For each of 7 crystals of three elements, the workflow calculated the density, minimum direct gap and formation energy with r2SCAN+D3(BJ)-ATM, using the unnamed plane-wave code. The results are collected in the following table.

\begin{tabular}{lrrr}
\hline
crystal & density (g/cm³) & minimum direct gap (eV) & formation energy (eV/atom) \\
\hline
YAuO2 (R-3m) & 8.06 & 3.002 & -2.47 \\
BiVO4 (I4\_1/amd) & 6.31 & 2.831 & -2.13 \\
Sn2Sb2O7 (Fd-3m) & 6.80 & 2.685 & -1.49 \\
Zn2SeS (P-4m2) & 4.81 & 2.212 & -0.92 \\
TeH6C8 (P2\_1) & 2.13 & 2.210 & 0.02 \\
TeH3C4 (P2\_1/c) & 2.74 & 2.162 & 0.17 \\
Sn3Se4S2 (C2/m) & 5.32 & 1.387 & -0.49 \\
\hline
\end{tabular}

As a broad tendency, the crystals with a higher formation energy are the ones with a smaller minimum direct gap, though not in every case. A counterexample appears with TeH6C8 and Sn3Se4S2: with 0.02 eV/atom against -0.49 eV/atom, TeH6C8 has the higher formation energy, and still its minimum direct gap is larger, at 2.210 eV compared with 1.387 eV.